## Calculated band gap and formation energy of crystals of space group R-3

Here are 11 crystals of space group R-3 with their band gap and formation energy. Every value comes from a PBE calculation run in Quantum ESPRESSO.

```
crystal    band gap (eV)  formation energy (eV/atom)
KTaO3               4.52                       -2.65
La4Hf3O12           4.40                       -3.51
La2ScAlO6           4.39                       -3.38
La4Ti3O12           3.00                       -3.34
La2ZnSnO6           2.91                       -2.46
LiMnF3              2.63                       -2.64
GaIn3O6             1.16                       -1.59
Sr2LaRuO6           0.43                       -2.37
Li8TaO6             0.00                       -2.01
Ta3Nb3Sb2           0.00                       -0.19
W6Mo                0.00                        0.00
```

There is a clear tendency here for a larger band gap to come with a lower formation energy. The trend does not hold for KTaO3 and La2ScAlO6. With 4.52 eV against 4.39 eV, KTaO3 is the one whose band gap is larger, but its formation energy is higher (-2.65 eV/atom against -3.38 eV/atom). Among the 8 crystals that contain oxygen, the mean band gap is 2.60 eV. The remaining crystals average 0.88 eV.